The following table gives electron affinity, minimum direct gap and ionisation energy for 6 films with (110) faces that contain nitrogen. The values were obtained from LDA calculations performed with SIESTA 5.4.2. The geometries were not optimised in these runs but taken from relaxations performed with r2SCAN.

```
crystal       crystal structure    film  electron affinity (eV)  minimum direct gap (eV)  ionisation energy (eV)
AlN(110)              rock salt  15.7 Å                   3.525                      1.4                    4.78
GaN(110)            zinc blende   8.0 Å                   4.356                      1.7                    5.92
BN(110)             zinc blende  15.3 Å                   4.587                      2.9                    7.00
Ge2N2O(110)              Cmc2_1   4.9 Å                   4.805                      2.2                    6.75
NbN(110)                 I4_1md  17.5 Å                   2.667                      0.3                    2.92
LiGe2N3(110)             Cmc2_1  14.3 Å                   3.298                      2.6                    5.88
```

The largest minimum direct gap in the table belongs to BN(110) (2.9 eV). The smallest belongs to NbN(110) (0.3 eV). In general, the minimum direct gap is larger where the ionisation energy is higher, although the trend is not strict. The tendency does not hold for GaN(110) compared with LiGe2N3(110). Although the ionisation energy of GaN(110) is higher, 5.92 eV as opposed to 5.88 eV, its minimum direct gap of 1.7 eV is smaller than the 2.6 eV of LiGe2N3(110).